# Calculated lattice parameter c and shear modulus of crystals of space group R3

I run r2SCAN calculations in the unnamed code for 6 crystals of space group R3, and the table shows the resulting lattice parameter c and shear modulus.

| crystal | c (Å) | shear modulus (GPa) |
|---|---|---|
| Cd2BiSbO6 | 14.4952 | 43 |
| CdBiO3 | 14.7573 | 38 |
| GaIn6P7 | 10.1173 | 37 |
| GaIn6As7 | 10.4695 | 31 |
| GaIn6Sb7 | 11.2467 | 23 |
| CdSbO3 | 14.5839 | 14 |

Of all the crystals here, CdBiO3 comes out with the largest lattice parameter c (14.7573 Å), while GaIn6P7 has the smallest (10.1173 Å). The lattice parameter c tells you little about the shear modulus here. The two show no clear link in this table. Of the crystals in the table, 3 contain indium. Their mean lattice parameter c is 10.6112 Å, against 14.6121 Å for the others. The lattice parameter c hardly separates CdBiO3 (14.7573 Å) from CdSbO3 (14.5839 Å), while the shear modulus does: 38 GPa for CdBiO3, 14 GPa for CdSbO3. Take GaIn6P7 10.1173 Å, GaIn6As7 10.4695 Å, GaIn6Sb7 11.2467 Å: one element moves down its group, and each step raises the lattice parameter c.